### Calculated maximum atomic spin moment and density of states near the Fermi level for crystals that contain niobium

The table gives maximum atomic spin moment and density of states near the Fermi level of 10 crystals that contain niobium. These are calculated values, obtained with r2SCAN+rVV10 in VASP. All geometries come from a prior relaxation with PBEsol. The calculations do not give the mean atomic mass. The formula fixes it. These calculations do not show whether all of these crystals can be made. Some exist only on paper.

| crystal | max. spin moment of an atom (μB) | DOS within 0.2 eV of the Fermi level (states/eV per atom) | mean atomic mass (u) |
|---|---|---|---|
| NbMn2FeO6 (R3) | 4.2 | 0.34 | 35.5 |
| Ba2NbFeO6 (P4/mmm) | 4.0 | 0.14 | 51.9 |
| NbCrPb (P-62m) | 3.3 | 0.65 | 117.4 |
| NbMnSi (P-62m) | 2.7 | 0.86 | 58.6 |
| NbFe2 (cubic Laves) | 2.2 | 1.15 | 68.2 |
| Sr2NbRuO6 (P4/mmm) | 0.9 | 0.18 | 46.5 |
| Ba2NbRuO6 (P4/mmm) | 0.9 | 0.19 | 56.5 |
| TiNb2O6 (P-3m1) | 0.7 | 0.93 | 36.6 |
| TiNbO4 (P-4m2) | 0.5 | 0.60 | 34.1 |
| TiNbPb2O6 (P4/mmm) | 0.4 | 0.23 | 65.1 |

The maximum atomic spin moment of NbMn2FeO6 is the largest in the set (4.2 μB). The maximum atomic spin moment of TiNbPb2O6 is the smallest (0.4 μB). Knowing the maximum atomic spin moment of a crystal in this table does not help predict its mean atomic mass. The 3 crystals that contain iron have a mean maximum atomic spin moment of 3.5 μB. The others average 1.3 μB.